## Point defects in crystals that contain carbon: calculated change in volume per atom and distance to the site's neighbours

Using VASP, we computed the change in volume per atom and distance to the site's neighbours of 16 point defects in crystals that contain carbon at the r2SCAN level. The results are listed in the table.

```
crystal    crystal structure                                                                defect  change in volume (%)  mean distance to neighbours (Å)
Hf4C3N                 Pm-3m                                             P-doped, cell of 32 atoms                   2.7                             2.44
Hf5TaCN5                P3m1                                             P-doped, cell of 48 atoms                   1.9                             2.40
TaC                   I4/mmm    P-doped, −1.6% biaxial strain in the (001) plane, cell of 32 atoms                   1.5                             2.38
GePb4C3                P-4m2                                                               16.7% B                  -0.2                             2.34
HfTi3C3N                 R3m                                                              8.33% Pb                   3.0                             2.33
Hf2TlC              P6_3/mmc                                             B-doped, cell of 32 atoms                   0.9                             2.30
Hf2Ti3CN4               R-3m                                                                 25% B                   3.9                             2.29
HfTaC2                    Cm                                                               8.33% N                  -0.4                             2.28
HfNbCN                  P3m1                                                                 25% W                  -1.2                             2.20
Al4C3                   R-3m  Si-doped, −1.5% biaxial strain in the (0001) plane, cell of 28 atoms                   3.4                             2.19
Ti6AlSiC4              P-6m2                                             O-doped, cell of 48 atoms                  -0.5                             2.16
TiNbAlC                P-6m2                                                               12.5% N                  -0.5                             2.14
GaMo2C              P6_3/mmc                                                               6.25% W                   0.0                             2.10
Si2C3                  I-4m2                                                               16.7% B                   3.8                             2.00
NbSi3C4                 P3m1                                            Al-doped, cell of 32 atoms                   1.1                             2.00
SiC                     P3m1                                             B-doped, cell of 40 atoms                   1.2                             1.95
```

The distance to the site's neighbours does not follow the change in volume per atom in any clear way across the table.